# Calculated surface energy and mean nearest-neighbour distance for films that contain oxygen

I calculated the surface energy and mean nearest-neighbour distance of 11 films that contain oxygen with PBEsol, using SIESTA 5.4.2, and the values are collected in the table below.

```
crystal       crystal structure    film  surface energy (J/m²)  mean nearest-neighbour distance (Å)
Ba2MoO4(001)             I4/mmm  13.5 Å                  0.569                               2.2270
MgCu2O3(010)               Pmmn  14.0 Å                  1.647                               1.9669
CdO(001)              rock salt  11.8 Å                  0.862                               2.3434
Bi2O3(010)               P2_1/c   8.1 Å                  0.511                               2.1665
Nb2O5(010)                 Pmmn   6.5 Å                  0.821                               1.8845
WO2(100)                 rutile  12.5 Å                  1.929                               1.9360
Li2CuO2(010)               Immm   3.7 Å                  0.829                               1.9027
LiGaO2(001)            I4_1/amd   6.4 Å                  1.298                               1.9909
HfO2(010)                P2_1/c   7.7 Å                  2.795                               2.0033
Lu2O3(0001)               P-3m1   5.6 Å                  0.986                               2.2281
MoO2(001)              P4_2/mnm   5.4 Å                  1.483                               1.8994
```

The surface energy ranges from 0.511 J/m² for Bi2O3(010) up to 2.795 J/m² for HfO2(010). There is no pattern I can make out linking mean nearest-neighbour distance to surface energy for these crystals. I find almost equal mean nearest-neighbour distances for LiGaO2(001) and HfO2(010), 1.9909 Å and 2.0033 Å, yet the surface energy is 1.298 J/m² for one and 2.795 J/m² for the other.